## Computed values of band gaps for crystals of space group P6_3mc

Using AM05 in Elk, the band gaps were calculated for 7 crystals of space group P6_3mc, and these values make up the table below. These calculations start from crystal structures which had been relaxed with PBEsol beforehand. Unlike the other columns, the mean atomic mass was not calculated but taken from the formula of each crystal.

| crystal | band gap (eV) | mean atomic mass (u) |
|---|---|---|
| ZnS | 2.242 | 48.72 |
| SiC | 1.920 | 20.05 |
| ZnSe | 1.368 | 72.18 |
| SnC | 0.964 | 65.36 |
| HgS | 0.000 | 116.33 |
| ZnHgSe2 | 0.000 | 105.98 |
| HgCdSe2 | 0.000 | 117.74 |

The 3 crystals that contain mercury have a mean band gap of 0.000 eV, compared with 1.623 eV for the rest. In most cases, the crystals with a larger band gap are the ones whose mean atomic mass is lower, so the two properties tend to change in opposite directions. ZnS does not follow this trend, however: its band gap is larger than that of SiC (2.242 eV against 1.920 eV), yet its mean atomic mass, 48.72 u, is higher than the 20.05 u of SiC.

In general, AM05 underestimates band gaps relative to measured values.